Calculated values of the volume per atom and maximum atomic spin moment for 19 crystals that contain chlorine are collected in the table. The calculations used optB88-vdW in SIESTA. Only the formula is needed for the mean atomic mass, so it does not depend on the calculations.

| crystal | structure | mean atomic mass (u) | volume per atom (Å³) | max. spin moment of an atom (μB) |
|---|---|---|---|---|
| Ti2I2BrCl3 | Pm | 67.0 | 29.197 | 0.00 |
| Ti2IBr2Cl3 | Pm | 61.1 | 27.431 | 0.00 |
| Ti2Br3Cl3 | Pm | 55.2 | 25.850 | 0.00 |
| RbNiCl3 | P6_3/mmc | 50.1 | 24.155 | 1.43 |
| ZnCu2Cl6 | C2/m | 45.0 | 20.189 | 0.46 |
| CuCl2 | R-3m | 44.8 | 20.066 | 0.45 |
| ZrTiCl6 | P-31m | 44.0 | 24.925 | 0.53 |
| CoCl2 | R-3m | 43.3 | 20.505 | 2.51 |
| CoCl2 | fluorite | 43.3 | 19.071 | 2.47 |
| CoCl2 | CdI2 type | 43.3 | 20.388 | 2.51 |
| FeCl2 | Pnn2 | 42.2 | 20.151 | 3.48 |
| FeCl2 | R-3m | 42.2 | 20.973 | 3.57 |
| MnCl2 | C2/m | 41.9 | 22.508 | 4.58 |
| MnCl2 | R-3m | 41.9 | 22.551 | 4.62 |
| TiGaCl6 | R3 | 41.3 | 22.956 | 0.72 |
| FeCl3 | R-3 | 40.5 | 23.101 | 3.84 |
| TiFeCl6 | R3 | 39.6 | 21.800 | 3.56 |
| TiCl3 | R-3 | 38.6 | 22.593 | 0.93 |
| FeClO | Pmmn | 35.8 | 16.266 | 3.54 |

Splitting the table, the 3 crystals that contain bromine give a mean maximum atomic spin moment of 0.00 μB and the remaining ones 2.45 μB. On the whole, the mean atomic mass is lower where the maximum atomic spin moment is larger. The tendency does not hold for FeCl2 (R-3m) and TiCl3: FeCl2 (R-3m) has the larger maximum atomic spin moment, 3.57 μB against 0.93 μB, but a higher mean atomic mass, 42.2 u against 38.6 u. Another case to look at is MnCl2 (R-3m) compared with FeClO. Although MnCl2 (R-3m) has the larger maximum atomic spin moment of the two, at 4.62 μB against 3.54 μB, its mean atomic mass is higher: 41.9 u for MnCl2 (R-3m), 35.8 u for FeClO.